# Computed effective electron mass, minimum direct gap and effective hole mass for crystals of four elements

This entry gives the calculated effective electron mass, minimum direct gap and effective hole mass for 9 crystals of four elements, obtained with PBEsol+SOC in GPAW 26.7.0. A separate method, PBEsol, supplies the relaxed crystal structures used here. The mean atomic mass listed here derives from the formula and needs no calculation.

| crystal | structure | electron mass (mₑ) | minimum direct gap (eV) | mean atomic mass (u) | hole mass (mₑ) |
|---|---|---|---|---|---|
| Li3NbTe3S | R3m | 1.373 | 1.9 | 66.07 | 0.919 |
| MgScSe2I | I-4m2 | 0.581 | 1.7 | 70.82 | 1.148 |
| Sc2AlInN4 | I-4m2 | 0.458 | 1.5 | 35.97 | 0.650 |
| CsKMgTe2 | P-4m2 | 0.245 | 1.4 | 90.30 | 0.993 |
| Al3GaAs2P2 | Pm | 0.220 | 1.1 | 45.31 | 0.253 |
| Li3VTe3S | R3m | 1.646 | 1.1 | 60.83 | 0.795 |
| MgCd3Se2S2 | Cmm2 | 0.124 | 1.1 | 72.95 | 0.298 |
| CaZn2CdO4 | Amm2 | 0.201 | 0.8 | 43.41 | 0.665 |
| ZnCd3Se2S2 | Cmm2 | 0.087 | 0.7 | 78.08 | 0.207 |

No crystal here exceeds Li3VTe3S in effective electron mass (1.646 mₑ), and none falls below ZnCd3Se2S2 (0.087 mₑ). A larger effective electron mass generally goes along with a larger minimum direct gap in this table, although the trend is not strict. Against the trend, the minimum direct gap of Li3VTe3S is smaller than that of Sc2AlInN4, 1.1 eV against 1.5 eV, although its effective electron mass is larger, 1.646 mₑ against 0.458 mₑ. Averaged over the 3 crystals that contain tellurium, the effective electron mass is 1.088 mₑ. The remaining crystals average 0.278 mₑ.